### Point defects in crystals that contain oxygen: maximum gap near the Fermi level and maximum atomic spin moment

The table lists the maximum gap near the Fermi level and maximum atomic spin moment of 7 point defects in crystals that contain oxygen, calculated with PBE in VASP. Geometries were taken from a prior relaxation with r2SCAN.

| crystal | crystal structure | defect | max. gap near the Fermi level (eV) | max. spin moment of an atom (μB) |
|---|---|---|---|---|
| CaSeO4 | I4_1/a | F-doped, cell of 24 atoms | 2.6 | 0.220 |
| YNbO4 | P2/c | Ti-doped, cell of 24 atoms | 2.9 | 0.786 |
| BPO4 | I-4 | Sn-doped, cell of 30 atoms | 4.5 | 0.137 |
| WMoO6 | P4cc | N-doped, cell of 32 atoms | 0.4 | 0.441 |
| Li3AsO4 | Pmn2_1 | N-doped, cell of 32 atoms | 2.8 | 0.547 |
| Al2CoO4 | spinel | O vacancy, cell of 55 atoms | 0.8 | 2.528 |
| Sr2ZnMoO6 | I4/m | Sr vacancy, cell of 29 atoms | 2.3 | 0.026 |

The maximum gap near the Fermi level does not follow the maximum atomic spin moment in any clear way. Of all entries, the maximum gap near the Fermi level is largest for Sn-doped BPO4, at 4.5 eV, and smallest for N-doped WMoO6, at 0.4 eV.